The table below lists minimum optical phonon frequency, elastic constant C11 and density for 9 crystals that contain beryllium. All values were calculated with SevenNet-0 in SevenNet.

| crystal | structure | min. optical phonon at Γ (cm⁻¹) | C11 (GPa) | density (g/cm³) |
|---|---|---|---|---|
| BePt2Si | Heusler | 72.29 | 176.4 | 13.677 |
| BeNiO2 | P3m1 | 129.29 | 167.1 | 4.478 |
| Be3HgS4 | P3m1 | 40.83 | 103.8 | 4.345 |
| Be3HgSe2S2 | P3m1 | 35.99 | 92.0 | 4.970 |
| BePdF6 | R-3 | −149.69 | 84.6 | 4.312 |
| Y2BeP2S | P-6m2 | 30.34 | 68.2 | 3.104 |
| CaTiBePb2 | P4/nmm | 31.35 | 63.8 | 7.301 |
| RbNaBeF4 | P6_3 | 42.96 | 33.4 | 2.679 |
| CsNaBeF4 | P6_3 | 43.84 | 32.2 | 3.063 |

Crystals with a higher density mostly have a higher elastic constant C11 as well. It is a tendency, not a strict rule. Compare CaTiBePb2 with Be3HgS4. CaTiBePb2 has the higher density of the two, 7.301 g/cm³ against 4.345 g/cm³. Its elastic constant C11 is still lower, 63.8 GPa against 103.8 GPa. 3 crystals in the table contain fluorine. Their mean elastic constant C11 is 50.1 GPa, against 111.9 GPa for the others. A phonon frequency below zero in the table is really an imaginary frequency. That means the structure would not stay in this form.